For 6 films with (110) faces, the maximum atomic spin moment, mean nearest-neighbour distance and density of states near the Fermi level were computed with PBE using GPAW, and the results are given in the table.

| crystal | crystal structure | film | max. spin moment of an atom (μB) | mean nearest-neighbour distance (Å) | DOS within 0.2 eV of the Fermi level (states/eV per atom) |
|---|---|---|---|---|---|
| MnZn(110) | CsCl type | 8.5 Å | 3.3 | 2.6005 | 0.9 |
| Co(110) | fcc | 8.7 Å | 1.9 | 2.3989 | 1.1 |
| MnZn2Cu(110) | P4/mmm | 5.8 Å | 3.4 | 2.5821 | 0.6 |
| CrAu4(110) | I4/m | 13.9 Å | 3.4 | 2.8367 | 0.5 |
| Co2Cu(110) | I4/mmm | 3.6 Å | 1.8 | 2.3765 | 1.3 |
| TiFe2Mo(110) | P4/mmm | 8.3 Å | 1.3 | 2.5047 | 1.1 |

Among these crystals, Co2Cu(110) shows the highest density of states near the Fermi level (1.3 states/eV per atom), while CrAu4(110) shows the lowest (0.5 states/eV per atom). There is a general tendency for the mean nearest-neighbour distance to be smaller when the density of states near the Fermi level is higher. Against this tendency, the mean nearest-neighbour distance of MnZn(110) is larger than that of MnZn2Cu(110), 2.6005 Å as opposed to 2.5821 Å, even though MnZn(110) has the higher density of states near the Fermi level of the two (0.9 states/eV per atom as opposed to 0.6 states/eV per atom).